For 8 crystals of three elements, the formation energy, volume per atom and maximum atomic spin moment were calculated with PBEsol using the unnamed plane-wave code, and the results are collected in the table below. No calculation was needed for the mean atomic mass, which is obtained from the formula.

| crystal | structure | mean atomic mass (u) | formation energy (eV/atom) | volume per atom (Å³) | max. spin moment of an atom (μB) |
|---|---|---|---|---|---|
| Mn3Cd2Te5 | R3m | 102.8 | −0.06 | 31.93 | 4.3 |
| SrVBi2 | I4/mmm | 139.1 | −0.23 | 28.96 | 2.5 |
| Ho3YN4 | Pm-3m | 80.0 | −1.76 | 13.99 | 3.9 |
| Fe2CoPd2 | I4mm | 76.7 | 0.02 | 12.70 | 3.0 |
| NbCrO4 | Pmn2_1 | 34.8 | −2.27 | 11.57 | 2.2 |
| LaMnO3 | R-3c | 48.4 | −2.69 | 11.51 | 3.1 |
| FeSeO4 | Cmcm | 33.1 | −0.91 | 10.85 | 1.6 |
| MnCoNi2 | Pmmm | 57.8 | 0.01 | 10.66 | 2.7 |

At the top of the range for volume per atom is Mn3Cd2Te5, with 31.93 Å³. At the bottom is MnCoNi2, with 10.66 Å³. If the crystals are compared in pairs, the one with the larger volume per atom usually also has the higher mean atomic mass. NbCrO4 and MnCoNi2 go against this tendency. The volume per atom is larger for NbCrO4 (11.57 Å³) than for MnCoNi2 (10.66 Å³), whereas the mean atomic mass of NbCrO4, 34.8 u, is lower than that of MnCoNi2, 57.8 u.